## Crystals that contain oxygen: formation energy and bulk modulus

This table covers 9 crystals that contain oxygen. Its columns give the formation energy and bulk modulus. The numbers come from PBEsol calculations run in GPAW.

```
crystal    structure  formation energy (eV/atom)  bulk modulus (GPa)
Mg4SiSnO8      F-43m                     -2.5307                 161
WTeO6           P4mm                     -1.5139                 203
GeO2        P4_12_12                     -1.6209                  19
Ge2SnO6           C2                     -1.5516                  29
ZrTiO4          R-3m                     -3.1602                 261
SnO2            Pa-3                     -1.6821                 215
SrPbO2        P4/mmm                     -1.9105                  98
ScAlIn2O6     P4/mmm                     -1.8496                 166
Sr2ZrTiO6       P4/m                     -3.2844                 165
```

The formation energy and the bulk modulus do not follow each other in any clear way. Knowing one does not tell you the other in this table. Let us start with the formation energy. WTeO6 has the highest formation energy in the table, at -1.5139 eV/atom. Sr2ZrTiO6 has the lowest, at -3.2844 eV/atom. Not every crystal here has been made. Some exist only on paper, and calculations of this kind cannot tell us which ones can be.